**Crystals that contain molybdenum: minimum optical phonon frequency, mean nearest-neighbour distance and density**

Each row of the table is one of 11 crystals that contain molybdenum. The columns hold minimum optical phonon frequency, mean nearest-neighbour distance and density. These were obtained from calculations with MACE-MPA-0 in MACE.

```
crystal            min. optical phonon at Γ (cm⁻¹)  mean nearest-neighbour distance (Å)  density (g/cm³)
MgMoPb2O6 (C2/m)                            -31.35                                2.097            7.995
W3MoO12 (P4)                               -100.48                                1.866            6.060
Ag2ReMoO6 (R-3)                              62.55                                2.032            8.026
NbV2MoO8 (Pmmm)                            -210.49                                1.996            5.034
PdWMoSi3 (Amm2)                              70.36                                2.561            9.293
TiNbMo2 (Imm2)                              170.30                                2.715            8.428
NbW2MoC4 (Cmm2)                             144.96                                2.199           11.793
NbWMo2 (Heusler)                            174.20                                2.772           11.863
MoSiC2 (P6_3mc)                              80.56                                1.925            5.282
TaVMoO8 (Cm)                               -160.52                                1.821            4.936
ZrNbMo2 (Heusler)                           144.37                                2.854            8.722
```

The highest minimum optical phonon frequency in the table is that of NbWMo2, 174.20 cm⁻¹. The lowest is that of NbV2MoO8, -210.49 cm⁻¹. The minimum optical phonon frequency and the density mostly rise together. Where the minimum optical phonon frequency is higher, the density is usually higher too.

TiNbMo2 and PdWMoSi3 are an example of an exception. Although the minimum optical phonon frequency of TiNbMo2 is higher, at 170.30 cm⁻¹ against 70.36 cm⁻¹, its density is lower, at 8.428 g/cm³ against 9.293 g/cm³. Of the crystals in the table, 5 contain oxygen. Their mean minimum optical phonon frequency is -88.06 cm⁻¹. For the rest the mean is 130.79 cm⁻¹. The minimum optical phonon frequency is almost equal for NbW2MoC4 (144.96 cm⁻¹) and ZrNbMo2 (144.37 cm⁻¹). The density, however, is 11.793 g/cm³ for the first and 8.722 g/cm³ for the second.

Negative entries in the phonon table denote imaginary frequencies. An imaginary frequency means the structure is not stable in this form.